Below: density, band gap and volume per atom for 18 crystals that contain arsenic, as calculated with N12 in VASP 6.6.1.

```
crystal        structure  density (g/cm³)  band gap (eV)  volume per atom (Å³)
Zn2Si2As3P            C2            4.516            1.3                 20.35
Ga6AsN5             P31m            6.142            1.2                 12.69
Ga2In2AsP3          Pmm2            4.853            0.8                 22.97
MgGeAs2            I-42d            4.230            0.8                 24.22
Al3BiAs2            Imm2            4.855            0.6                 25.07
GaAs            wurtzite            5.337            0.5                 22.50
GaAs         zinc blende            5.330            0.5                 22.53
Zn2Sn2As3P            C2            5.340            0.2                 24.25
ZnGeAs2            I-42d            5.348            0.2                 22.34
Ga4SbAs3              Cm            5.409            0.0                 24.00
In6AsN5             P31m            6.783            0.0                 17.01
As2SeO2           I4/mmm            6.288            0.0                 13.77
CaMn2As2           P-3m1            5.678            0.0                 17.53
In6Sb3As2P            Cm            5.556            0.0                 30.76
Zn2Pb2As3P            C2            6.476            0.0                 25.67
GaAs           NiAs type            6.571            0.0                 18.28
Ga2In2Bi3As         Pmm2            6.767            0.0                 32.85
Ga2In2Sb3As         Pmm2            5.602            0.0                 29.99
```

The density was highest for In6AsN5 (6.783 g/cm³) and lowest for MgGeAs2 (4.230 g/cm³). In most cases, a crystal with a larger band gap showed a lower density. Against this tendency, the density of Ga6AsN5 (6.142 g/cm³) was higher than that of Zn2Sn2As3P (5.340 g/cm³), even though Ga6AsN5 had the larger band gap (1.2 eV against 0.2 eV).